**Table of formation energy, mean nearest-neighbour distance and effective hole mass for crystals of space group Pm that contain sulfur**

The table lists formation energy, mean nearest-neighbour distance and effective hole mass for 9 crystals of space group Pm that contain sulfur, all calculated with LDA in SIESTA 5.4.2.

```
crystal,formation energy (eV/atom),mean nearest-neighbour distance (Å),hole mass (mₑ)
MgZnCd2S4,-1.005,2.38,0.45
Al4In4Se5S3,-0.677,2.45,0.28
Al3GaIn4Se5S3,-0.664,2.45,0.26
AlGa3In4Se5S3,-0.604,2.46,0.19
Ge3SnSe3S,-0.339,2.56,0.29
Ga4In4Se5S3,-0.579,2.47,0.17
Zr3Si4SnS2O14,-2.877,1.74,1.37
Al8Te3Se3S2,-0.640,2.44,0.39
Sn4TeSeS2,-0.466,2.71,0.25
```

In formation energy, the table spanned -2.877 eV/atom (Zr3Si4SnS2O14) to -0.339 eV/atom (Ge3SnSe3S). In most pairs of crystals, the one with the higher formation energy also had the larger mean nearest-neighbour distance. Against this tendency, Al8Te3Se3S2 had a higher formation energy than Al4In4Se5S3 (-0.640 eV/atom and -0.677 eV/atom) but a smaller mean nearest-neighbour distance (2.44 Å and 2.45 Å).